### A survey of work function and density of states near the Fermi level in films that contain vanadium

All entries in the table below, the work function and density of states near the Fermi level of 17 films that contain vanadium, are results of calculations with PBEsol performed in SIESTA. Before these calculations, all structures were relaxed with PBE.

```
crystal       crystal structure                    film  work function (eV)  DOS within 0.2 eV of the Fermi level (states/eV per atom)
Ta3V2W5(100)                  –   8 Å, V at the surface                 3.1                                                      1.106
TaVC2(110)               P4/mmm                   4.4 Å                 3.5                                                      0.450
TaVN2(11-20)              P-6m2                   8.6 Å                 4.0                                                      0.642
NbV(010)                   Cmmm                   4.6 Å                 4.0                                                      1.478
NbVBC(110)                    –  8 Å, Nb at the surface                 4.1                                                      0.371
V2Cr3B5(001)                  –   7 Å, V at the surface                 4.1                                                      0.797
VNi2(010)                  Immm                   8.9 Å                 4.1                                                      1.314
NbVC2(10-10)               R-3m                   4.4 Å                 4.2                                                      0.536
VSi2(0001)               P6_422                   4.2 Å                 4.2                                                      0.791
NbVO4(100)                 Imm2                   6.0 Å                 4.3                                                      0.352
TiVSi4(010)                Amm2                   5.2 Å                 4.3                                                      0.746
VFeCoSi(110)              F-43m                   4.0 Å                 4.5                                                      0.971
VNiPd(110)                 Imm2                  10.8 Å                 4.7                                                      1.020
VS(100)                    Pnma                  11.7 Å                 4.9                                                      0.864
VPt3(111)            Cu3Au type                  13.6 Å                 5.4                                                      1.209
TiV3O8(001)                Immm                   9.8 Å                 5.4                                                      0.385
VO2(100)               P4_2/mnm                   9.2 Å                 5.7                                                      0.407
```

Knowing the density of states near the Fermi level of a crystal here tells us little about its work function, since the two do not appear to be related in any clear way. If we separate out the 3 crystals that contain oxygen, their mean density of states near the Fermi level comes to 0.381 states/eV per atom, while the rest average 0.878 states/eV per atom. The density of states near the Fermi level spans a range from 0.352 states/eV per atom for NbVO4(100) to 1.478 states/eV per atom for NbV(010).